## Computed electronic permittivity, effective hole mass and effective electron mass for crystals that contain gallium

Here are the electronic permittivity, effective hole mass and effective electron mass of 9 crystals that contain gallium, as obtained from r2SCAN calculations with the unnamed code. These runs start from structures that had already been relaxed with PBE. Unlike the other columns, the mean atomic mass comes from the formula, not from the calculations.

```
crystal           electronic relative permittivity  mean atomic mass (u)  hole mass (mₑ)  electron mass (mₑ)
Sc3AlGa2N6 (Cm)                               5.85                    32             0.9               0.332
GaAlN2 (Cm)                                   4.84                    31             0.7               0.251
ScGa2N3 (P6_3mc)                              5.95                    38             0.6               0.218
KGaF4 (I-4m2)                                 1.89                    31             4.2               0.674
Al3GaIn2N6 (P1)                               5.36                    39             0.6               0.226
Ga2CdTe4 (I-4)                                8.71                   109             0.3               0.145
ScGa5N6 (P3m1)                                5.78                    40             0.6               0.203
Sc3Ga2N5 (C2/m)                               8.62                    34             0.5               0.499
Sc3GaInN5 (Cm)                                8.68                    39             0.5               0.695
```

There is a tendency for the effective hole mass to be smaller where the electronic permittivity is higher. Compare Sc3AlGa2N6 with Al3GaIn2N6: at 5.85 against 5.36, the electronic permittivity of Sc3AlGa2N6 is higher, while its effective hole mass of 0.9 mₑ is larger than the 0.6 mₑ of Al3GaIn2N6. Of all entries, Ga2CdTe4 has the highest electronic permittivity (8.71), while the electronic permittivity of KGaF4 is lowest (1.89).